# Crystals of two elements: density and mean nearest-neighbour distance

Below are 6 crystals of two elements. The columns give their density and mean nearest-neighbour distance. These values come from SCAN calculations in GPAW. Mean atomic mass is taken from the formula. It is not part of the computed results.

| crystal | structure | mean atomic mass (u) | density (g/cm³) | mean nearest-neighbour distance (Å) |
|---|---|---|---|---|
| YPb3 | Cu3Au type | 177.63 | 10.50 | 3.412 |
| TaMo | CsCl type | 138.45 | 14.00 | 2.773 |
| MgTe | zinc blende | 75.95 | 3.75 | 2.795 |
| TiRh | P4/mmm | 75.39 | 8.55 | 2.683 |
| InP | zinc blende | 72.90 | 4.76 | 2.547 |
| NaS | P-62m | 27.52 | 2.06 | 2.506 |

The mean nearest-neighbour distance mostly grows with the mean atomic mass. A few crystals may break this pattern. Compare TaMo with MgTe. The mean atomic mass is higher for TaMo, at 138.45 u against 75.95 u. The mean nearest-neighbour distance of TaMo, 2.773 Å, is nevertheless smaller than that of MgTe, 2.795 Å. The mean nearest-neighbour distance ranges from 2.506 Å to 3.412 Å. The low end is NaS. The high end is YPb3.